## Crystals of four elements: calculated longitudinal speed of sound and Poisson's ratio

The following table gives longitudinal speed of sound and Poisson's ratio for 9 crystals of four elements. The values were obtained with r2SCAN, as implemented in the unnamed plane-wave code. These calculations do not show whether all of these crystals can be made, and some exist only on paper.

```
crystal,structure,longitudinal speed of sound (km/s),Poisson's ratio
GaInAg2Te4,I-4,3.3,0.339
TiTaAlW,F-43m,4.9,0.351
FeCoNi4Pt3,Cm,5.0,0.317
LuYTa2O8,C2,5.6,0.299
ZnAl2SiAs4,I-42m,5.7,0.247
Be3CdSeS3,R3m,6.0,0.270
CaMgTi2P4,P4/mmm,7.2,0.251
TiAl2Mo3C2,P3m1,7.5,0.226
ZrHfTi2N4,I-4m2,7.9,0.241
```

The longitudinal speed of sound ranges from 3.3 km/s for GaInAg2Te4 to 7.9 km/s for ZrHfTi2N4. The longitudinal speed of sound and the Poisson's ratio tend to run in opposite directions: a higher longitudinal speed of sound usually comes with a lower Poisson's ratio.

TiTaAlW does not follow this tendency: its longitudinal speed of sound is higher than that of GaInAg2Te4 (4.9 km/s compared with 3.3 km/s), yet its Poisson's ratio is higher (0.351 compared with 0.339). The 4 crystals that contain titanium have a mean longitudinal speed of sound of 6.9 km/s. For the others, the mean is 5.1 km/s.